The table lists 18 arsenic-doped crystals with their change in volume per atom and distance to the site's neighbours. All values were calculated with PET-OMat-S in UPET 0.3.1.

| crystal | crystal structure | defect | change in volume (%) | mean distance to neighbours (Å) |
|---|---|---|---|---|
| Al2GaInN4 | I-4 | As-doped, cell of 32 atoms | 2.0 | 2.0848 |
| Sn2TeSe | R-3m | As-doped, cell of 28 atoms | -0.9 | 2.9353 |
| W3MoO12 | P4 | As-doped, cell of 32 atoms | 6.5 | 2.4810 |
| Ge | diamond | As-doped, cell of 32 atoms | 0.5 | 2.5474 |
| NiSi3P4 | I-42m | As-doped, cell of 32 atoms | 1.3 | 2.4120 |
| PtSe | P4_2/mmc | As-doped, cell of 32 atoms | 0.0 | 2.4253 |
| SrCuP | P6_3/mmc | As-doped, cell of 24 atoms | 1.1 | 2.4726 |
| ThS2 | Pnma | As-doped, cell of 24 atoms | 0.9 | 3.2157 |
| Zn2TeSe | R3m | As-doped, cell of 28 atoms | 0.1 | 2.4323 |
| Si3Ge | P-4m2 | As-doped, cell of 32 atoms | 0.4 | 2.4568 |
| NiMoSi | half-Heusler | As-doped, cell of 24 atoms | 0.9 | 2.4902 |
| CdBiS2Br | C2/m | As-doped, cell of 30 atoms | 1.1 | 2.7234 |
| ZrHfTi2Si8 | Cm | As-doped, cell of 24 atoms | 1.0 | 2.5991 |
| InN | wurtzite | As-doped, cell of 36 atoms | 3.7 | 2.5202 |
| Zr5Si2C3 | R-3m | As-doped, cell of 30 atoms | 0.1 | 2.8381 |
| Si2GeSnC2 | I-4m2 | As-doped, cell of 30 atoms | -1.5 | 2.0314 |
| CuAu3Sn4 | P-3m1 | As-doped, cell of 32 atoms | -0.7 | 2.8015 |
| LaAlO3 | R-3c | As-doped, cell of 40 atoms | 3.4 | 2.0848 |

The distance to the site's neighbours ranges from 2.0314 Å for As-doped Si2GeSnC2 to 3.2157 Å for As-doped ThS2. In this table, the change in volume per atom and the distance to the site's neighbours show no clear relation.